Below are the elastic constant C12 and maximum zone-centre phonon frequency without LO shift of 13 elemental crystals. We calculated them with PBE, using GPAW.

```
crystal        C12 (GPa)  max. phonon at Γ, no LO shift (cm⁻¹)
C (diamond)          126                                1294.9
S (P3_221)             1                                 485.8
Si (R-3)              39                                 469.0
Ge (P4_32_12)         19                                 270.8
Mg (hcp)              26                                 251.7
Rh (hcp)             156                                 236.7
Se (P3_121)            3                                 226.0
Ti (P6/mmm)           84                                 219.2
Pd (hcp)             163                                 205.7
Sb (R-3m)             23                                 145.5
Te (P3_221)            7                                 129.9
Te (P3_121)            7                                 129.6
Tl (hcp)              25                                  82.0
```

The elastic constant C12 says little about the maximum zone-centre phonon frequency without LO shift here. The two do not follow each other in any clear way. Pd has the highest elastic constant C12 in the table, at 163 GPa. S has the lowest elastic constant C12, at 1 GPa.